**Point defects in crystals that contain germanium compared by gap between filled and empty levels and outward shift of the neighbours**

The table collects calculated gap between filled and empty levels and outward shift of the neighbours for 10 point defects in crystals that contain germanium. The method was PBEsol, and the program VASP 6.6.1.

\begin{tabular}{lrrrr}
\hline
crystal & crystal structure & defect & gap between filled and empty levels (eV) & mean outward shift of neighbours (Å) \\
\hline
Si3Ge2SnN8 & Pm & Si-on-Ge antisite (site 1 of 2), cell of 28 atoms & 2.6 & -0.084 \\
SiGe3O8 & P2 & Si-on-Ge antisite (site 3 of 3), cell of 24 atoms & 2.6 & -0.071 \\
MgGeCS & Pmm2 & S-on-Ge antisite, cell of 32 atoms & 0.5 & -0.168 \\
Co4Si3Ge & R3 & Si-on-Ge antisite, cell of 32 atoms & 0.0 & -0.025 \\
Ge3Sn2Te2Se3 & Cm & Sn-on-Ge antisite (site 1 of 3), cell of 30 atoms & 0.2 & 0.093 \\
ZnGeP2 & I-42d & Ge vacancy, cell of 31 atoms & 0.0 & -0.218 \\
GeSiC2 & P3m1 & Ge-on-C antisite (next to 4 Si), cell of 32 atoms & 0.2 & 0.229 \\
Si2GeSnC4 & Pm & Ge-on-Sn antisite, cell of 32 atoms & 1.0 & -0.129 \\
ZrHfGe2O8 & I-4 & Hf-on-Ge antisite (site 2 of 2), cell of 24 atoms & 4.2 & 0.175 \\
Ge2SiN4 & Cc & Si-on-Ge antisite (site 2 of 2), cell of 28 atoms & 2.6 & -0.089 \\
\hline
\end{tabular}

No crystal in the table exceeds the Ge-on-C antisite in GeSiC2 in outward shift of the neighbours, which reaches 0.229 Å there, and none falls below the Ge vacancy in ZnGeP2, at -0.218 Å. Ordering the crystals by outward shift of the neighbours does not bring any evident order to their gap between filled and empty levels.